The table lists the volume per atom and bulk modulus of 10 crystals that contain aluminium, calculated with PBEsol in VASP 6.6.1.

| crystal | structure | volume per atom (Å³) | bulk modulus (GPa) |
|---|---|---|---|
| Lu2ScAlO6 | C2/m | 11.03 | 183.08 |
| Al4Ru3Os | Im-3m | 13.25 | 229.12 |
| Al4SbAs2P | I-4 | 23.71 | 69.87 |
| TiTaAl2 | Pmmm | 16.04 | 143.29 |
| Al4SbAs2P | R3m | 23.77 | 68.95 |
| AlN | Pa-3 | 10.01 | 189.97 |
| Al2In4Sb3As3 | P3m1 | 29.60 | 52.16 |
| TiTaAlRu | Pmmm | 15.14 | 191.47 |
| Al3Ir | P-6m2 | 15.16 | 121.51 |
| Al5Co | P2/m | 14.36 | 111.19 |

No crystal in the table exceeds the bulk modulus of Al4Ru3Os (229.12 GPa), and none falls below that of Al2In4Sb3As3 (52.16 GPa). A higher bulk modulus is, for most entries, accompanied by a smaller volume per atom.

The trend does not hold for Al4Ru3Os and AlN. Although the bulk modulus of Al4Ru3Os, 229.12 GPa, is higher than that of AlN, 189.97 GPa, the volume per atom of Al4Ru3Os (13.25 Å³) is larger than that of AlN (10.01 Å³). Separating the 3 crystals that contain antimony from the others gives mean bulk moduli of 63.66 GPa and 167.09 GPa, respectively.

Calculations of this kind do not show whether all of these crystals can be made, and some of them exist only on paper.